Calculations with MEAM in LAMMPS provided the mean nearest-neighbour distance, shear modulus and elastic constant C12 of the 9 crystals of space group P4/mmm that contain nickel in the table.

\begin{tabular}{lrrr}
\hline
crystal & mean nearest-neighbour distance (Å) & shear modulus (GPa) & C12 (GPa) \\
\hline
MnFe5CoNi & 2.4727 & 69 & 56.4 \\
MnFe2Ni9 & 2.5078 & 86 & 139.6 \\
CrFe2CoNi8 & 2.5055 & 84 & 142.3 \\
Mn2FeNi9 & 2.5111 & 78 & 143.8 \\
FeCoNi6 & 2.4937 & 92 & 150.5 \\
MnFeCoNi5 & 2.4963 & 75 & 155.2 \\
Fe3Co2Ni & 2.4658 & 66 & 187.8 \\
Fe4Co3Ni & 2.4675 & 70 & 189.6 \\
Fe7Co4Ni3 & 2.4627 & 62 & 190.5 \\
\hline
\end{tabular}

- The mean nearest-neighbour distance tends to increase with the shear modulus: crystals whose shear modulus is higher mostly have a larger mean nearest-neighbour distance.
- Although the shear modulus of FeCoNi6 (92 GPa) is higher than that of Mn2FeNi9 (78 GPa), the mean nearest-neighbour distance of FeCoNi6 (2.4937 Å) is smaller than that of Mn2FeNi9 (2.5111 Å).
- Of the crystals in the table, FeCoNi6 has the highest shear modulus (92 GPa) and Fe7Co4Ni3 the lowest shear modulus (62 GPa).

Synthesizability is not addressed by calculations of this type, and some of these crystals are hypothetical.